**Comparison of degree of spin polarisation near the Fermi level and net spin moment per atom across crystals of space group Pmmm**

This table collects the degree of spin polarisation near the Fermi level and net spin moment per atom of 9 crystals of space group Pmmm. The values come from PBE calculations carried out in SIESTA. Prior to the calculations, each structure was relaxed using PBEsol. Mean atomic mass is determined by the formula and was not calculated.

```
crystal,mean atomic mass (u),degree of spin polarisation (%),net moment per atom (μB)
FeCoAuPd,104.54,68,1.294
Fe2PdPt,103.30,50,1.645
Fe3Ni3Pt2,91.72,46,1.414
AlCoNiPt,84.92,66,0.449
Fe2Ni4PdPt,81.00,60,1.180
MnCoNi5Ir,74.94,27,1.063
Mn3In2Ru3C2,72.17,34,0.775
Co2NiPd,70.74,77,1.151
MnCu3,61.39,49,0.931
```

The data give no clear trend of degree of spin polarisation near the Fermi level with mean atomic mass.